**Computed values of formation energy and band gap for crystals of space group R3m that contain tungsten**

This table records the formation energy and band gap calculated for 8 crystals of space group R3m that contain tungsten. GPAW 26.7.0 was used with LDA throughout. The mean atomic mass was taken from the formula and was not calculated.

| crystal | formation energy (eV/atom) | band gap (eV) | mean atomic mass (u) |
|---|---|---|---|
| WSe2 | -0.610 | 0.89 | 114 |
| WS2 | -1.044 | 0.85 | 83 |
| WSeS | -0.823 | 0.78 | 98 |
| WTeSe | -0.338 | 0.76 | 130 |
| WTeS | -0.522 | 0.51 | 114 |
| TaCo3CuW | -0.055 | 0.00 | 101 |
| HfWSiC | -0.378 | 0.00 | 101 |
| TaWCN | -0.563 | 0.00 | 98 |

Crystals with a higher formation energy mostly had a smaller band gap. One counterexample was WTeSe, whose formation energy of -0.338 eV/atom was higher than that of TaWCN, at -0.563 eV/atom. Its band gap, 0.76 eV, was nevertheless larger than the 0.00 eV found for TaWCN. Splitting the table into the 3 crystals that contain selenium and the rest gave mean band gaps of 0.81 eV and 0.27 eV.